Calculated effective hole mass and effective electron mass of crystals of two elements

We calculated the effective hole mass and effective electron mass of 14 crystals of two elements. The method was WC. The calculations ran in FLEUR. Before these calculations, all structures were relaxed with PBEsol. The mean atomic mass comes from the formula alone. No calculation was needed for it.

```
crystal             hole mass (mₑ)  mean atomic mass (u)  electron mass (mₑ)
LiCl (rock salt)             1.107                    21               0.460
MgS (rock salt)              0.488                    28               0.344
ZnO (zinc blende)            0.341                    41               0.116
ZnO (wurtzite)               0.403                    41               0.132
CsH (CsCl type)              0.407                    67               0.383
HfO2 (rutile)                2.096                    70               0.714
BaO (rock salt)              1.001                    77               0.493
SrSe (rock salt)             0.403                    83               0.370
Hf3N4 (I-43d)                0.599                    84               0.344
MgTe2 (Pa-3)                 0.601                    93               0.409
ZnTe (wurtzite)              0.220                    96               0.085
ZnTe (zinc blende)           0.179                    96               0.081
CdTe (wurtzite)              0.163                   120               0.057
BaTe (rock salt)             0.370                   132               0.354
```

Crystals with a larger effective hole mass mostly have a larger effective electron mass as well. Compare MgS with SrSe. MgS has an effective hole mass of 0.488 mₑ, SrSe one of 0.403 mₑ. Still, MgS has a smaller effective electron mass, with 0.344 mₑ against 0.370 mₑ. HfO2 has the largest effective electron mass, with 0.714 mₑ. CdTe has the smallest, with 0.057 mₑ. The mean effective electron mass is 0.104 mₑ for the 4 crystals that contain zinc. It is 0.393 mₑ for the others.